We calculated the density and volume per atom of 13 crystals that contain lithium with PBE. The calculations were run in VASP, and the results are collected in the table below. The mean atomic mass is not a result of the calculations. It follows directly from the chemical formula.

```
crystal     structure  density (g/cm³)  mean atomic mass (u)  volume per atom (Å³)
Li2Bi          P6/mmm            5.899                 74.29                  20.9
Li3Lu        P6_3/mmc            3.645                 48.95                  22.3
LiS3        ReO3 type            1.998                 25.78                  21.4
LiTi      zinc blende            2.206                 27.40                  20.6
Li2Zr2O3       P4/mmm            4.822                 34.90                  12.0
LiF            P4/mmm            1.532                 12.97                  14.1
LiCl            P-3m1            2.018                 21.20                  17.4
LiBH3              Pm            0.924                  4.15                   7.5
Li2Cu       CdI2 type            2.939                 25.81                  14.6
CsLi2           P-6m2            1.795                 48.93                  45.3
Li3Mg3H2         R-3m            1.140                 11.97                  17.4
Li3H8            P3m1            0.383                  2.63                  11.4
Li4Si          P6/mmm            1.002                 11.17                  18.5
```

The volume per atom ranges from 7.5 Å³ for LiBH3 to 45.3 Å³ for CsLi2. The volume per atom and the mean atomic mass tend to go together here. Where the volume per atom is larger, the mean atomic mass is mostly higher as well. Compare Li4Si with Li2Zr2O3: the volume per atom of Li4Si is larger (18.5 Å³ against 12.0 Å³), while its mean atomic mass is lower (11.17 u against 34.90 u). This runs against the tendency. Calculated volumes at the PBE level are usually slightly above measured values, and the densities therefore slightly below.